### Maximum atomic spin moment and band gap on the k-point mesh across a set of crystals that contain cobalt

Using VASP with r2SCAN, the maximum atomic spin moment and band gap on the k-point mesh were calculated for 12 crystals that contain cobalt. The table below shows what came out. These calculations did not relax the structures themselves. The structures had already been relaxed with PBE+U. A gap below 0.1 eV counts as zero. The mean atomic mass is given for reference. It follows from the formula and is not something the calculations produce.

```
crystal,structure,max. spin moment of an atom (μB),mean atomic mass (u),gap on the k-point mesh (eV)
Cr2FeCo3O8,Cm,4.0,33,0.00
Cr4FeCoO8,Imm2,3.6,32,0.00
Y2TiCoO6,P2_1/c,2.6,38,0.48
NaCoAg2O3,P4_2/mnm,1.8,49,0.49
CoB2O4F,P3_2,1.8,20,0.55
Sr2YCo3O8,I4/mcm,2.8,41,0.59
Na3CoNiO4,Cmcm,1.6,28,0.73
Al2Fe2Co2O9,Pbam,4.0,29,0.79
Ti2Co2O7,Fdd2,3.0,30,0.94
FeCo5O8,R-3m,4.1,34,0.96
Ti2CdCoO6,Pmc2_1,2.7,36,1.46
CdCoAs2O7,C2/c,2.7,39,1.51
```

The band gap on the k-point mesh and the maximum atomic spin moment show no clear connection in these results.